The table below lists the minimum optical phonon frequency and Debye temperature of 14 crystals that contain boron. I calculate all values with PBEsol in VASP 6.6.1.

```
crystal    structure  min. optical phonon at Γ (cm⁻¹)  elastic Debye temperature (K)
B2PN           P-4m2                            400.9                        1304.06
MgB2          P6/mmm                            341.2                        1059.88
Zr2BC          P-3m1                            217.6                         587.85
GaBO3           R-3c                            214.7                         752.13
AlMoB           Cmcm                            177.8                         704.89
ZrHfB2        P4/mmm                            141.2                         437.49
B3SbO6            C2                            133.9                         446.49
Sc3BBi         Pm-3m                            112.4                         405.60
AlB3P4          Amm2                             92.6                         818.20
Cu2B2SeS3         C2                             86.3                         499.17
In3BP4         P-43m                             69.8                         353.77
InB2AsP2        P3m1                             57.7                         392.92
Ga2BAs3         P3m1                             56.2                         385.49
LiAgB2Te4        I-4                             43.7                         227.47
```

Crystals with a higher Debye temperature mostly have a higher minimum optical phonon frequency as well, though not without exception. AlB3P4 and Zr2BC go against this: AlB3P4 has the higher Debye temperature (818.20 K against 587.85 K), yet its minimum optical phonon frequency is lower, 92.6 cm⁻¹ against 217.6 cm⁻¹. I find the same kind of exception when I compare Cu2B2SeS3 with ZrHfB2. With 499.17 K against 437.49 K, Cu2B2SeS3 has the higher Debye temperature, and still its minimum optical phonon frequency is lower: 86.3 cm⁻¹, where ZrHfB2 gives 141.2 cm⁻¹.